## Point defects in crystals that contain hafnium: defect formation energy, gap between filled and empty levels, outward shift of the neighbours and maximum shift of a host atom from calculation

For each of 11 point defects in crystals that contain hafnium, the following table gives the defect formation energy, gap between filled and empty levels, outward shift of the neighbours and maximum shift of a host atom as calculated with PBEsol in GPAW.

```
crystal     crystal structure                                                                      defect  defect formation energy (eV)  gap between filled and empty levels (eV)  mean outward shift of neighbours (Å)  max. shift of a host atom (Å)
HfSiSe                 P4/nmm  Si-on-Se antisite, −1% biaxial strain in the (001) plane, cell of 24 atoms                         2.271                                     0.000                                   0.0                           0.04
Hf3Si3P8                   C2                                   P vacancy (site 4 of 4), cell of 27 atoms                         1.276                                     0.000                                   0.1                           0.30
HfPdSi                   Pnma                                         Pd-on-Hf antisite, cell of 24 atoms                         2.046                                     0.000                                   0.0                           0.08
Cs2HfCl6                Fm-3m                                                Cs vacancy, cell of 35 atoms                         5.629                                     0.000                                   0.0                           0.04
HfNbS4                      –                                         Hf vacancy, sheet, cell of 35 atoms                         5.594                                     0.000                                   0.0                           0.15
HfSiS                  P4/nmm         Si vacancy, −1% biaxial strain in the (001) plane, cell of 23 atoms                         2.200                                     0.000                                   0.0                           0.08
HfTeSe                      –                                         Te vacancy, sheet, cell of 35 atoms                         2.219                                     0.000                                   0.4                           0.39
ZrHfSe4                 I-4m2                        Se vacancy (next to 1 Hf and 2 Zr), cell of 29 atoms                         2.292                                     0.000                                   0.3                           0.40
Hf2Sn2SeS7                 Cm                                         Sn-on-Hf antisite, cell of 24 atoms                         3.238                                     0.270                                   0.0                           0.21
HfS2                        –                                   S-on-Hf antisite, sheet, cell of 36 atoms                         6.515                                     1.122                                  -0.1                           0.86
Hf2SnS6                     –                                         Hf vacancy, sheet, cell of 26 atoms                         6.975                                     1.170                                   0.3                           1.19
```

Moving to entries with a higher defect formation energy, one usually finds that the gap between filled and empty levels is larger as well. An exception is the Cs vacancy in Cs2HfCl6: its defect formation energy (5.629 eV) is higher than that of the Sn-on-Hf antisite in Hf2Sn2SeS7 (3.238 eV), yet its gap between filled and empty levels, 0.000 eV, is smaller than that of the Sn-on-Hf antisite in Hf2Sn2SeS7 (0.270 eV). Splitting the table into the 4 crystals that contain silicon and the rest gives mean values of defect formation energy of 1.948 eV and 4.637 eV, respectively. At the upper end of the range of defect formation energy lies the Hf vacancy in Hf2SnS6 with 6.975 eV, and at the lower end the P vacancy in Hf3Si3P8 with 1.276 eV.

All defects are treated as neutral. Their energies are given for atoms exchanged with the pure elements.